Results for band gap and mean nearest-neighbour distance of crystals of space group Pna2_1

This table contains 15 crystals of space group Pna2_1. Their band gap and mean nearest-neighbour distance were computed in Quantum ESPRESSO 7.5 with PBEsol. It should be kept in mind that the mean atomic mass is given by the formula alone.

\begin{tabular}{lrrr}
\hline
crystal & band gap (eV) & mean nearest-neighbour distance (Å) & mean atomic mass (u) \\
\hline
CsAlSiO4 & 4.681 & 1.8453 & 36.0 \\
MgSiN2 & 4.056 & 1.8273 & 20.1 \\
ZnCl2 & 4.005 & 2.2632 & 45.4 \\
ScGaN2 & 3.211 & 1.9786 & 35.7 \\
NbAsO4 & 2.801 & 1.8558 & 38.6 \\
ScAlN2 & 2.514 & 1.9312 & 25.0 \\
CdTiO3 & 2.413 & 1.9688 & 41.7 \\
ScInN2 & 2.016 & 2.1053 & 46.9 \\
LiInSe2 & 1.646 & 2.5404 & 69.9 \\
CdP2 & 1.353 & 2.2911 & 58.1 \\
MgSnN2 & 1.135 & 2.0721 & 42.8 \\
CdN2 & 0.700 & 1.6764 & 46.8 \\
GaInN2 & 0.642 & 1.9978 & 53.1 \\
ZnSnN2 & 0.168 & 2.0436 & 53.0 \\
GaCuO2 & 0.151 & 1.8797 & 41.3 \\
\hline
\end{tabular}

The mean nearest-neighbour distance ranges from 1.6764 Å for CdN2 to 2.5404 Å for LiInSe2. A tendency is seen for the mean atomic mass to rise with the mean nearest-neighbour distance: a larger mean nearest-neighbour distance mostly goes with a higher mean atomic mass. An exception is found in ScGaN2 and CdN2: the mean nearest-neighbour distance of ScGaN2 is larger (1.9786 Å against 1.6764 Å), yet its mean atomic mass is lower (35.7 u against 46.8 u). The mean nearest-neighbour distance is seen to rise at every step of the series ScAlN2 1.9312 Å, ScGaN2 1.9786 Å, ScInN2 2.1053 Å, in which a single element is replaced by the next one down its group.